## Calculated maximum zone-centre phonon frequency without LO shift and mean nearest-neighbour distance of crystals that contain indium

We consider 13 crystals that contain indium. For each of them, maximum zone-centre phonon frequency without LO shift and mean nearest-neighbour distance were calculated with PET-MAD-S 1.6, using UPET.

| crystal | structure | max. phonon at Γ, no LO shift (cm⁻¹) | mean nearest-neighbour distance (Å) |
|---|---|---|---|
| InBSbN | Pmm2 | 1021 | 1.9750 |
| GaInSbN | Cm | 559 | 2.0170 |
| Sc2AlInN4 | C2/m | 689 | 2.1536 |
| AlIn3B2P6 | Cm | 661 | 2.1835 |
| YSc4InN6 | C2/m | 617 | 2.2353 |
| YScInN3 | I4mm | 587 | 2.2570 |
| Y2ScInN4 | Pmmm | 598 | 2.3503 |
| In3Au3As2N2 | P4mm | 538 | 2.3565 |
| In4AsP3 | Pmm2 | 326 | 2.5667 |
| AlIn3Sb2As2 | R3m | 360 | 2.6381 |
| Li4InCuSn2 | R-3m | 387 | 2.7331 |
| InCuAu2 | P3m1 | 209 | 2.7839 |
| InPbI3 | Cmcm | 104 | 3.2645 |

The mean nearest-neighbour distance ranges from 1.9750 Å for InBSbN to 3.2645 Å for InPbI3. So InPbI3 has the largest value, and InBSbN has the smallest. Compare any two crystals in the table. In most cases, the one with the larger mean nearest-neighbour distance has the lower maximum zone-centre phonon frequency without LO shift. An exception to the trend: YSc4InN6 has a larger mean nearest-neighbour distance than GaInSbN (2.2353 Å against 2.0170 Å), but a higher maximum zone-centre phonon frequency without LO shift (617 cm⁻¹ against 559 cm⁻¹).